# Mean nearest-neighbour distance, effective hole mass and band gap of selected crystals of space group P6_3/mmc

The table lists the mean nearest-neighbour distance, effective hole mass and band gap of 9 crystals of space group P6_3/mmc, calculated with r2SCAN in VASP 6.6.1.

<table>
<tr><th>crystal</th><th>mean nearest-neighbour distance (Å)</th><th>hole mass (mₑ)</th><th>band gap (eV)</th></tr>
<tr><td>YInCd2O5</td><td>2.173</td><td>1.755</td><td>1.44</td></tr>
<tr><td>SrAl2As2</td><td>2.658</td><td>0.186</td><td>0.43</td></tr>
<tr><td>MgBrF</td><td>2.130</td><td>1.647</td><td>4.65</td></tr>
<tr><td>ZnMoN2</td><td>2.134</td><td>0.796</td><td>0.46</td></tr>
<tr><td>NaS</td><td>2.510</td><td>1.021</td><td>1.65</td></tr>
<tr><td>Ba3Ta2PbO9</td><td>2.168</td><td>0.919</td><td>3.37</td></tr>
<tr><td>LuAlO3</td><td>1.925</td><td>1.203</td><td>4.18</td></tr>
<tr><td>Ba3SrNb2O9</td><td>2.158</td><td>2.497</td><td>3.93</td></tr>
<tr><td>ScAgO2</td><td>2.085</td><td>1.599</td><td>2.56</td></tr>
</table>

MgBrF has the largest band gap in the table (4.65 eV) and SrAl2As2 the smallest (0.43 eV). There is a general tendency for the band gap to decrease as the mean nearest-neighbour distance increases. The tendency does not hold for NaS and ZnMoN2. Although NaS has the larger mean nearest-neighbour distance of the two (2.510 Å, 2.134 Å), its band gap of 1.65 eV is larger than the 0.46 eV of ZnMoN2.